# Calculated ionisation energy and band gap for films that contain tellurium

Calculations with PBE in CP2K were carried out for 14 films that contain tellurium, and the resulting ionisation energy and band gap are collected in the table. Structural relaxation was done separately with PBEsol, and the relaxed structures were used as input.

| crystal | crystal structure | film | ionisation energy (eV) | band gap (eV) |
|---|---|---|---|---|
| K4TeSe(11-20) | R-3m | 5.6 Å | 3.6 | 1.84 |
| Pb5TeSe4(100) | C2/m | 18.9 Å | 4.4 | 0.52 |
| Ge4Sn2Te3Se3(010) | Cm | 18.8 Å | 4.4 | 0.33 |
| TlBiTe2(11-20) | R-3m | 9.0 Å | 4.4 | 0.61 |
| Ge4SnTe3Se2(010) | Cm | 4.1 Å | 4.6 | 0.70 |
| Ge3Te2S(010) | Cm | 4.0 Å | 4.6 | 0.79 |
| GaInTe5(100) | I-4 | 11.9 Å | 4.8 | 0.96 |
| Hg5TeSe2S2(100) | Imm2 | 8.7 Å | 5.1 | 0.48 |
| YAgTe2(100) | P-42_1m | 17.3 Å | 5.2 | 0.68 |
| CdTe(110) | zinc blende | 9.2 Å | 5.2 | 1.65 |
| Zn5Te4Se(100) | I-4 | 4.7 Å | 5.5 | 2.00 |
| Cd4Te2SeS(010) | Cm | 4.4 Å | 5.6 | 2.12 |
| Mg5Zn5Te4Se6(11-20) | – | 10 Å, Te at the surface | 5.7 | 2.28 |
| Zn2Te3O8(001) | C2/c | 17.3 Å | 5.8 | 3.28 |

The lowest ionisation energy is obtained for K4TeSe(11-20) (3.6 eV) and the highest ionisation energy for Zn2Te3O8(001) (5.8 eV). Ionisation energy and band gap follow each other loosely: the crystals with a higher ionisation energy are mostly those with a larger band gap. Exceptions exist, such as Hg5TeSe2S2(100) compared with K4TeSe(11-20). The ionisation energy of Hg5TeSe2S2(100) (5.1 eV) is higher than that of K4TeSe(11-20) (3.6 eV), but its band gap (0.48 eV) is smaller than 1.84 eV. A mean ionisation energy of 5.7 eV is obtained for the 3 crystals that contain zinc, compared with 4.7 eV for the others.